**Calculated effective electron mass and minimum direct gap of crystals that contain sulfur**

Here we look at 20 crystals that contain sulfur. Their effective electron mass and minimum direct gap were calculated with PBE+D3(BJ), using GPAW, and are collected in the table. Before these calculations, the structures were relaxed with a different method, PBE. The mean atomic mass in the table is simply derived from the formula of each crystal.

```
crystal,structure,mean atomic mass (u),electron mass (mₑ),minimum direct gap (eV)
Cd6TeSe2S3,P31m,88,0.1,0.50
Cd3HgS4,P3m1,83,0.1,0.56
Lu2ZnS4,spinel,78,0.2,0.70
Zn2CdHgS4,P3m1,72,0.1,0.71
Zn3HgS4,P3m1,66,0.1,0.83
AlGaIn2S6,R3,52,0.1,0.84
Cu3TeS3Cl,R3m,56,0.4,0.88
Be3HgS4,P3m1,44,0.3,1.06
Lu2CdS4,spinel,84,0.2,1.12
AlGa3S6,Cm,43,0.2,1.14
Mg3HgS4,P3m1,50,0.2,1.34
AlGaS3,R-3,39,0.1,1.53
Na2SO,P31m,24,0.5,1.55
NaS,P-62m,28,0.4,1.68
MgZnCdS3,P3m1,50,0.2,1.69
MgZn2SeS2,I-4m2,50,0.2,1.88
MgZn3S4,Cm,44,0.2,2.25
Cd2SeSO8,Amm2,39,0.4,2.29
Li3PS4,I-42m,23,1.2,2.79
MgSO4,Cmcm,20,0.5,5.43
```

Crystals with a higher mean atomic mass mostly have a smaller minimum direct gap. A case that runs against it is Lu2CdS4, whose mean atomic mass of 84 u exceeds the 66 u of Zn3HgS4, while its minimum direct gap of 1.12 eV is larger than the value for Zn3HgS4, 0.83 eV. The largest minimum direct gap in the table is that of MgSO4, at 5.43 eV. At the other end stands Cd6TeSe2S3, with 0.50 eV. The 3 crystals that contain oxygen have a mean minimum direct gap of 3.09 eV. The others have a mean of 1.26 eV.